## Mean nearest-neighbour distance, Young's modulus and transverse speed of sound for a set of crystals of three elements

Using PET-OMat-S in UPET, I worked out the mean nearest-neighbour distance, Young's modulus and transverse speed of sound for 14 crystals of three elements, and these calculated values make up the table below.

| crystal | mean nearest-neighbour distance (Å) | Young's modulus (GPa) | transverse speed of sound (km/s) |
|---|---|---|---|
| Ti3Ni4Si (Pm) | 2.436 | 146 | 2.890 |
| Li2VSe2 (P-4m2) | 2.560 | 30 | 1.792 |
| Hf3PtSi4 (Pm) | 2.559 | 132 | 2.193 |
| W3Mo2N5 (Cm) | 2.168 | 355 | 3.182 |
| SmBiTe (P4/nmm) | 3.207 | 69 | 1.782 |
| FeCo2Pd (P4mm) | 2.501 | 182 | 2.710 |
| Al2CoCu (Cmme) | 2.510 | 192 | 3.586 |
| Al3Ga2As5 (R3m) | 2.485 | 99 | 3.086 |
| Hg3Te2S (P3m1) | 2.738 | 35 | 1.332 |
| Zn4Ni3Cu (I4/mmm) | 2.544 | 147 | 2.551 |
| NiPdGe2 (P2_1/m) | 2.421 | 120 | 2.295 |
| Li2GaNi3 (R-3m) | 2.527 | 124 | 2.961 |
| InMoO4 (Cmmm) | 2.002 | 201 | 3.543 |
| LiAgSe (P2_1) | 2.671 | 22 | 1.181 |

On the whole, crystals with a higher transverse speed of sound also have a higher Young's modulus, although the pattern is not perfect. One exception concerns Al3Ga2As5 and Zn4Ni3Cu. The transverse speed of sound is higher for Al3Ga2As5 (3.086 km/s) than for Zn4Ni3Cu (2.551 km/s), while the Young's modulus of Al3Ga2As5, at 99 GPa, is lower than that of Zn4Ni3Cu, at 147 GPa. Another case that does not fit is Al2CoCu against W3Mo2N5. Although Al2CoCu has the higher transverse speed of sound, at 3.586 km/s rather than 3.182 km/s, its Young's modulus of 192 GPa is lower than the 355 GPa calculated for W3Mo2N5.